Using SevenNet with SevenNet-0, we calculated the lattice parameter a and density of 16 crystals of space group P6_3/mmc that contain carbon. The table summarises these values. The mean atomic mass is simply worked out from the formula, so it is not a result of the calculations.

| crystal | a (Å) | density (g/cm³) | mean atomic mass (u) |
|---|---|---|---|
| HfW3C2 | 3.0316 | 15.2 | 125.7 |
| Hf3C2 | 3.2912 | 11.9 | 111.9 |
| Ta3AlC2 | 3.1067 | 12.3 | 99.0 |
| TaC | 3.6936 | 12.2 | 96.5 |
| Nb2SnC | 3.2802 | 8.1 | 79.1 |
| Zr2SnC | 3.3879 | 7.1 | 78.3 |
| Nb2InC | 3.2113 | 8.0 | 78.2 |
| Zr2SeC | 3.4922 | 6.8 | 68.4 |
| Nb2GeC | 3.2685 | 7.7 | 67.6 |
| Zr2GaC | 3.3450 | 6.3 | 66.0 |
| Zr2TiC | 3.2735 | 5.8 | 60.6 |
| Nb4SiC3 | 3.2086 | 7.1 | 54.5 |
| Zr2CO | 3.2462 | 6.8 | 52.6 |
| Nb3Al3C5 | 3.2866 | 5.5 | 38.2 |
| Ti3Al3C5 | 3.2215 | 4.0 | 25.9 |
| C | 2.5149 | 3.5 | 12.0 |

Knowing the lattice parameter a of a crystal here tells us little about its mean atomic mass.